### Table of mean nearest-neighbour distance, energy above the bulk and band gap for a set of single layers that contain chlorine

The table below lists the mean nearest-neighbour distance, energy above the bulk and band gap of 6 single layers that contain chlorine, as calculated with optB88-vdW in SIESTA 5.4.2.

| crystal | mean nearest-neighbour distance (Å) | energy above the bulk (J/m²) | band gap (eV) |
|---|---|---|---|
| TiCl3 | 2.43 | 0.377 | 0.000 |
| FeClO | 2.08 | 0.311 | 0.000 |
| NiICl | 2.56 | 0.400 | 0.154 |
| FeCl3 | 2.41 | 0.309 | 0.340 |
| ZrSnN2Cl2 | 2.35 | 0.306 | 1.157 |
| NbS2Cl2 | 2.36 | 0.384 | 1.516 |

Within this set of crystals, the band gap gives no reliable indication of the mean nearest-neighbour distance.